Crystals of space group R-3m: minimum direct gap, density and volume per atom

The table lists the minimum direct gap, density and volume per atom of 7 crystals of space group R-3m, as calculated with TPSS in VASP 6.6.1. Unlike the other values, the mean atomic mass follows from the chemical formula.

| crystal | mean atomic mass (u) | minimum direct gap (eV) | density (g/cm³) | volume per atom (Å³) |
|---|---|---|---|---|
| ZnGeN2 | 42 | 1.2 | 7.1 | 9.7 |
| InAgO2 | 64 | 1.0 | 7.0 | 15.1 |
| ScInN2 | 47 | 2.4 | 6.4 | 12.2 |
| InCuO2 | 53 | 0.7 | 6.2 | 14.0 |
| ScGaN2 | 36 | 2.7 | 5.6 | 10.6 |
| ScAlN2 | 25 | 2.6 | 4.2 | 10.0 |
| Ca2NCl | 32 | 2.4 | 2.8 | 19.2 |

Crystals with a larger minimum direct gap tend to have a lower mean atomic mass. An exception is formed by InAgO2 and InCuO2: the minimum direct gap of InAgO2 (1.0 eV) is larger than that of InCuO2 (0.7 eV), yet its mean atomic mass (64 u) is higher than that of InCuO2 (53 u). The minimum direct gap ranges from 0.7 eV for InCuO2 to 2.7 eV for ScGaN2. A mean minimum direct gap of 2.6 eV is found for the 3 crystals that contain scandium, compared with 1.3 eV for the remainder. No monotonic change of the minimum direct gap is observed down the group in the series ScAlN2 2.6 eV, ScGaN2 2.7 eV, ScInN2 2.4 eV, in which only one element is changed.